The table lists change in volume per atom and maximum atomic spin moment for 14 point defects in crystals that contain oxygen, calculated with PBEsol in the unnamed plane-wave code.

\begin{tabular}{lrrrr}
\hline
crystal & crystal structure & defect & change in volume (\%) & max. spin moment of an atom (μB) \\
\hline
ScGaCu2O4 & P-3m1 & Hg-doped, cell of 32 atoms & 4.3 & 0.1 \\
In2CdO4 & spinel & Zn-doped, cell of 56 atoms & -0.9 & 0.1 \\
TiSi2O6 & C2 & Ga-doped, cell of 36 atoms & -0.9 & 0.1 \\
La2MgGeO6 & R-3 & Sb-doped, cell of 70 atoms & 2.1 & 0.2 \\
LiNbO3 & R3c & P-doped, cell of 40 atoms & 4.0 & 0.4 \\
ZrHfTi2O8 & Pm & La-doped, cell of 48 atoms & 0.3 & 0.4 \\
Mg3ZnO4 & R-3m & N-doped, cell of 32 atoms & 0.4 & 0.4 \\
WO3 & P6/mmm & 11.1\% Pt & -0.2 & 0.5 \\
Ta2O5 & Cmmm & 8.33\% Mo & -0.1 & 0.5 \\
Mg2ZrO4 & I-42d & 3.12\% N & 0.5 & 0.6 \\
ZrHfSi2O8 & Cm & 25\% V & 2.6 & 0.7 \\
Sr3ZrTiRuO9 & P3m1 & 16.7\% La & 0.1 & 0.8 \\
TiV3O8 & P2/m & 8.33\% Sc & 1.3 & 0.9 \\
GeO2 & rutile & 25\% Fe & -1.7 & 1.5 \\
\hline
\end{tabular}

Across the table, the change in volume per atom ranges from -1.7 % for GeO2 with 25% Fe to 4.3 % for Hg-doped ScGaCu2O4. A relation between change in volume per atom and maximum atomic spin moment cannot be made out from these values.